**Point defects in crystals that contain carbon: distance to the site's neighbours and maximum gap near the Fermi level**

For 6 point defects in crystals that contain carbon, the distance to the site's neighbours and maximum gap near the Fermi level shown below come from calculations with GFN1-xTB, run in tblite.

```
crystal,crystal structure,defect,mean distance to neighbours (Å),max. gap near the Fermi level (eV)
Si5PbC6,Cm,"P-doped, cell of 24 atoms",1.9134,1.6
Si3SnC4,P3m1,"Ga-doped, −1.5% biaxial strain in the (0001) plane, cell of 32 atoms",2.0236,1.7
Si5SnC6,Cm,"Ge-doped, cell of 24 atoms",2.0003,1.7
Si4SnC5,R3m,"Ge-doped, cell of 70 atoms",2.0300,1.8
Si6SnC7,R3m,5.56% Ga,2.0625,1.9
GeC,P3m1,"N-doped, cell of 30 atoms",2.0919,2.0
```

By and large, the larger the maximum gap near the Fermi level, the larger the distance to the site's neighbours.